### Crystals that contain hafnium: calculated densities of states near the Fermi level

We calculated the densities of states near the Fermi level of 10 crystals that contain hafnium with revTPSS, using VASP 6.6.1, and the results are collected in the table. The structures used here were not relaxed with the same method. They had been relaxed earlier with PBEsol. Unlike the other columns, the mean atomic mass needs no calculation beyond the chemical formula.

```
crystal     structure  DOS within 0.2 eV of the Fermi level (states/eV per atom)  mean atomic mass (u)
HfTi3N4          Cmmm                                                      0.414                  47.3
HfRuPb2O6        I4/m                                                      0.279                  79.0
HfTe2       CdI2 type                                                      0.296                 144.6
HfNi2PtSi4         Pm                                                      0.402                  75.4
HfSnSe4         P-4m2                                                      0.175                 102.2
Hf2TiN3        I4/mmm                                                      0.335                  74.5
Hf2TiNbN4        Cmmm                                                      0.396                  69.2
ZrHf3N4          Cmmm                                                      0.294                  85.3
HfMoC2         P4/mmm                                                      0.392                  74.6
ZrHf2C3         P-3m1                                                      0.143                  80.7
```

- On the whole, crystals with a higher density of states near the Fermi level have a lower mean atomic mass, though there are exceptions.
- One exception is HfTe2 compared with ZrHf2C3. Although the density of states near the Fermi level of HfTe2 is higher, at 0.296 states/eV per atom against 0.143 states/eV per atom, its mean atomic mass of 144.6 u is higher than the 80.7 u of ZrHf2C3.
- A second exception concerns HfNi2PtSi4 and Hf2TiN3. HfNi2PtSi4 has the higher density of states near the Fermi level, 0.402 states/eV per atom against 0.335 states/eV per atom, yet its mean atomic mass is higher than that of Hf2TiN3, 75.4 u against 74.5 u.
- Grouping by whether they contain titanium, we find a mean density of states near the Fermi level of 0.382 states/eV per atom for the 3 that do and 0.283 states/eV per atom for those that do not.
- Of all the crystals listed, HfTi3N4 has the highest density of states near the Fermi level (0.414 states/eV per atom) and ZrHf2C3 the lowest (0.143 states/eV per atom).
- HfTe2 and ZrHf3N4 have nearly the same density of states near the Fermi level, 0.296 states/eV per atom and 0.294 states/eV per atom, yet their mean atomic masses differ clearly: 144.6 u against 85.3 u.